For 10 crystals that contain cobalt, we calculated the density, density of states near the Fermi level, Fermi velocity and mean nearest-neighbour distance with LDA, using GPAW 26.7.0. The results are collected in the table below.

```
crystal	density (g/cm³)	DOS within 0.2 eV of the Fermi level (states/eV per atom)	mean Fermi velocity (×10⁵ m/s)	mean nearest-neighbour distance (Å)
Al2Co (I4/mmm)	5.104	0.4	3.502	2.4606
Al2CoCu (P4/mmm)	6.254	0.5	4.576	2.4541
CoPtSi (half-Heusler)	11.788	0.5	5.725	2.3456
Al2Co (P-3m1)	4.811	0.6	4.275	2.4034
AlCoCu (half-Heusler)	6.268	0.8	3.128	2.3428
Ti2Co (antifluorite)	5.671	0.9	2.835	2.4501
HfCo (CsCl type)	13.499	1.0	4.382	2.6670
CrGaCo2 (Heusler)	9.059	1.0	1.247	2.4251
MnGa2Co (Heusler)	9.063	1.5	1.619	2.4702
TiCoSi (half-Heusler)	5.479	1.9	1.487	2.3679
```

Sorting the crystals by mean nearest-neighbour distance does not bring any clear order into their densities. A similar mean nearest-neighbour distance does not imply a similar density, as CoPtSi and AlCoCu show: 2.3456 Å and 2.3428 Å in mean nearest-neighbour distance, but 11.788 g/cm³ and 6.268 g/cm³ in density. Of all entries, HfCo shows the largest mean nearest-neighbour distance and AlCoCu the smallest, at 2.6670 Å and 2.3428 Å respectively.

With LDA, volumes usually come out slightly smaller than measured, so the calculated densities are slightly too high.